Calculations with HSE06 in VASP 6.6.1 gave the ionisation energy and minimum direct gap of 8 films that contain nitrogen, which are collected in this table. The calculations used structures previously relaxed with PBE.

| crystal | crystal structure | film | ionisation energy (eV) | minimum direct gap (eV) |
|---|---|---|---|---|
| AlN(10-10) | wurtzite | 10.8 Å | 6.462 | 3.901 |
| YAlN2(11-20) | R3m | 6.8 Å | 4.161 | 2.356 |
| InN(110) | zinc blende | 3.6 Å | 6.042 | 2.017 |
| GeSnN2(010) | Ima2 | 11.7 Å | 4.823 | 1.720 |
| MgAl2N2(11-20) | R-3m | 6.1 Å | 4.316 | 1.682 |
| Al2PN(11-20) | P3m1 | 15.7 Å | 5.397 | 1.325 |
| SrMg2N2(11-20) | P-3m1 | 3.6 Å | 3.608 | 1.270 |
| YScN2(110) | P4/mmm | 7.1 Å | 3.709 | 1.158 |

Where the ionisation energy was higher, the minimum direct gap was usually larger too. Al2PN(11-20) and YAlN2(11-20) went against this. With an ionisation energy of 5.397 eV, Al2PN(11-20) exceeded YAlN2(11-20), at 4.161 eV, yet the minimum direct gap of Al2PN(11-20) was 1.325 eV and thus smaller than the 2.356 eV of YAlN2(11-20).

The minimum direct gap ranged from 1.158 eV for YScN2(110) to 3.901 eV for AlN(10-10). Of the crystals in the table, 4 contain aluminium. Their minimum direct gap averaged 2.316 eV, whereas the others averaged 1.541 eV.